For 7 crystals with the rock-salt structure, I give the Poisson's ratio, density of states at the Fermi level, Debye temperature and density below. These are calculated values, obtained with LDA as implemented in VASP.

| crystal | Poisson's ratio | DOS at the Fermi level (states/eV per atom) | elastic Debye temperature (K) | density (g/cm³) |
|---|---|---|---|---|
| ZrN | 0.25 | 0.328 | 690.59 | 7.518 |
| TaC | 0.23 | 0.312 | 595.04 | 14.793 |
| HfC | 0.20 | 0.150 | 555.77 | 13.183 |
| VC | 0.22 | 0.537 | 999.21 | 6.098 |
| HfN | 0.26 | 0.298 | 525.70 | 14.385 |
| TiC | 0.22 | 0.151 | 954.32 | 5.125 |
| VN | 0.28 | 0.834 | 883.50 | 6.515 |

I find the highest density for TaC (14.793 g/cm³) and the lowest for TiC (5.125 g/cm³). The Debye temperature and the density tend to move in opposite directions in this table. Compare TaC with HfC: TaC has the higher Debye temperature (595.04 K versus 555.77 K), but a density (14.793 g/cm³) that is higher than that of HfC (13.183 g/cm³).